For 12 crystals of space group P4/mmm that contain oxygen, the table gives the band gap and volume per atom as calculated with WC in Quantum ESPRESSO.

| crystal | band gap (eV) | volume per atom (Å³) |
|---|---|---|
| NaLaZr2O6 | 3.11 | 13.794 |
| TaFePb2O6 | 0.00 | 12.564 |
| CaCuO2 | 0.00 | 11.512 |
| ZrNbPb2O6 | 0.00 | 13.755 |
| Ba2TiSnO6 | 1.90 | 13.369 |
| Sr2SeO | 1.91 | 24.247 |
| RbLaHf2O6 | 3.38 | 13.807 |
| HfSnO4 | 0.74 | 10.882 |
| TaRuPb2O6 | 0.00 | 12.745 |
| BaZr2PbO6 | 3.28 | 14.479 |
| Nb4TlO5F | 0.00 | 13.255 |
| RbLaTi2O6 | 1.82 | 12.016 |

Crystals with a larger volume per atom tend to have a larger band gap as well. A counterexample is ZrNbPb2O6, whose volume per atom of 13.755 Å³ is larger than the 12.016 Å³ of RbLaTi2O6, while its band gap, 0.00 eV, is smaller than the 1.82 eV found for RbLaTi2O6. Nearly equal in volume per atom (13.369 Å³ and 13.255 Å³), Ba2TiSnO6 and Nb4TlO5F differ clearly in band gap (1.90 eV and 0.00 eV). For the 3 crystals that contain lanthanum, the band gap averages 2.77 eV. The remaining crystals average 0.87 eV.